For 14 point defects in crystals that contain manganese, this entry gives density of states near the Fermi level and maximum atomic spin moment as obtained from LDA calculations in VASP 6.6.1. Structural relaxation preceded these calculations and was done with PBEsol.

```
crystal,crystal structure,defect,DOS within 0.4 eV of the Fermi level (states/eV per atom),max. spin moment of an atom (μB)
MnFe,CsCl type,12.5% Ni,1.65,1.607
MnFe2Co4Ni5,Pmmm,25% Cu,1.17,2.647
Hf2Mn,Fd-3m,"Hf vacancy (14-fold site), cell of 23 atoms",1.08,1.011
Mn3Te2Se,P-3m1,"Te-on-Mn antisite (next to 6 Te), cell of 24 atoms",0.93,3.703
SrMn2P2,P-3m1,"Mn vacancy, cell of 29 atoms",0.89,1.600
MnSi,P2_13,"Si-on-Mn antisite, cell of 32 atoms",0.86,0.722
BaMn2P2,I4/mmm,"Se-doped, cell of 25 atoms",0.85,1.274
CsMn2P2,I4/mmm,"Mn vacancy, cell of 24 atoms",0.78,1.566
MnPd,CsCl type,"Ni-doped, cell of 32 atoms",0.74,3.588
MnNiP,P-62m,16.7% Pt,0.70,2.187
MnRhAs,P-62m,16.7% Cu,0.60,3.060
MnAlGe,P4/nmm,"Ge vacancy, cell of 23 atoms",0.60,1.878
MnS2,Fd-3m,25% Cr,0.58,2.551
ScMnAsO,P4/nmm,"Hf-doped, cell of 32 atoms",0.41,1.567
```

The Te-on-Mn antisite in Mn3Te2Se shows the largest maximum atomic spin moment in the table (3.703 μB), while the Si-on-Mn antisite in MnSi shows the smallest (0.722 μB). Sorting the table by maximum atomic spin moment does not bring the densities of states near the Fermi level into any clear order. Similar maximum atomic spin moment does not imply similar density of states near the Fermi level: MnFe with 12.5% Ni (1.607 μB, 1.65 states/eV per atom) and the Mn vacancy in SrMn2P2 (1.600 μB, 0.89 states/eV per atom) show this.